Band gaps for a set of crystals of three elements

For 11 crystals of three elements, the band gaps below were calculated with rSCAN in VASP. Before these calculations, the crystal structures were relaxed with PBEsol. Only the mean atomic mass is taken from the formula. The calculations do not supply it.

\begin{tabular}{lrr}
\hline
crystal & band gap (eV) & mean atomic mass (u) \\
\hline
Na6BiN (P-6m2) & 0.000 & 45.1 \\
SrNi2Ge2 (I4/mmm) & 0.000 & 70.1 \\
La2PTe (P4/mmm) & 0.000 & 109.1 \\
NiPt5Si3 (Amm2) & 0.000 & 124.3 \\
InAu4As (F-43m) & 0.000 & 162.9 \\
Al3Ga4As7 (R3m) & 1.325 & 63.2 \\
InAlN2 (P3m1) & 1.369 & 42.5 \\
Al2AsP (Cm) & 1.766 & 40.0 \\
TiTe2O6 (P2\_1/c) & 3.192 & 44.3 \\
Mg2SeS (R3m) & 3.343 & 39.9 \\
SnSiO4 (P6\_3mc) & 3.648 & 35.1 \\
\hline
\end{tabular}

As a tendency, the mean atomic mass is lower where the band gap is larger. An exception: Al3Ga4As7 has a larger band gap than Na6BiN (1.325 eV against 0.000 eV), and still its mean atomic mass of 63.2 u is higher than that of Na6BiN, 45.1 u.